**Density, bulk modulus and Young's modulus of crystals of four elements**

Below are density, bulk modulus and Young's modulus of 14 crystals of four elements, calculated with MACE-MPA-0+D3(BJ) using MACE 0.3.16.

| crystal | density (g/cm³) | bulk modulus (GPa) | Young's modulus (GPa) |
|---|---|---|---|
| AlGaInP3 (C222) | 3.8 | 87.3 | 102.3 |
| ZrHfBr6Cl2 (P1) | 4.4 | 12.2 | 18.3 |
| BeCdSeS (P3m1) | 4.6 | 66.4 | 66.5 |
| BaCaTi2O6 (Fm-3m) | 5.0 | 186.2 | 280.1 |
| Zn2Cd2Te3Se (Fmm2) | 5.6 | 47.9 | 42.5 |
| Sr2ZrPdO6 (Fm-3m) | 5.9 | 145.8 | 176.2 |
| Ba2LaSbO6 (Fm-3m) | 6.4 | 122.1 | 143.5 |
| InSb3Te4Se2 (Cm) | 6.4 | 33.0 | 36.4 |
| ZnBeHgTe3 (Cm) | 6.5 | 53.0 | 54.0 |
| BiSbTeSe2 (C2/m) | 7.0 | 35.4 | 41.4 |
| CaMg2Hg3O6 (C2/m) | 7.4 | 88.4 | 73.2 |
| Lu2ScGaO6 (P-6m2) | 7.5 | 165.9 | 195.4 |
| Bi4AsTe4Cl (C2/m) | 7.6 | 36.8 | 39.6 |
| LaLuTa2O8 (C2) | 8.7 | 153.7 | 175.0 |

Density ranges from 3.8 g/cm³ for AlGaInP3 up to 8.7 g/cm³ for LaLuTa2O8. No clear trend links density to bulk modulus in this set. CaMg2Hg3O6 and Lu2ScGaO6 have nearly the same density, 7.4 g/cm³ and 7.5 g/cm³, but clearly different bulk moduli, 88.4 GPa and 165.9 GPa.